A survey of crystals of four elements by calculated Young's modulus, maximum zone-centre phonon frequency without LO shift and formation energy

The table below collects the calculated Young's modulus, maximum zone-centre phonon frequency without LO shift and formation energy of 8 crystals of four elements, obtained with SevenNet-l3i5 in SevenNet 0.13.0. As for the mean atomic mass, it follows from the formula and involves no calculation.

```
crystal     structure  Young's modulus (GPa)  max. phonon at Γ, no LO shift (cm⁻¹)  mean atomic mass (u)  formation energy (eV/atom)
Ba3ZrNb2O9     P4/mmm                 197.23                                   519                 55.53                      −2.905
YAlInN3          P2_1                 137.35                                   686                 45.45                      −0.947
GdGa2InO6          Cm                 125.74                                   642                 50.75                      −2.075
Mn6CoIrN2       Fm-3m                  94.54                                   625                 60.88                      −0.103
PdPtSiGe           Pm                  80.69                                   351                100.55                      −0.559
Zn5TeSe3S        Imm2                  55.29                                   270                 72.35                      −0.669
Zn4Te2SeS          Cm                  53.89                                   272                 78.47                      −0.589
CsKSn2Cl6      P4/mmm                  21.72                                   215                 62.21                      −1.447
```

The Young's modulus ranges from 21.72 GPa for CsKSn2Cl6 to 197.23 GPa for Ba3ZrNb2O9. A higher maximum zone-centre phonon frequency without LO shift is, for the most part, accompanied by a higher Young's modulus. Against this tendency, GdGa2InO6 has a higher maximum zone-centre phonon frequency without LO shift than Ba3ZrNb2O9 (642 cm⁻¹ against 519 cm⁻¹) but a lower Young's modulus (125.74 GPa against 197.23 GPa).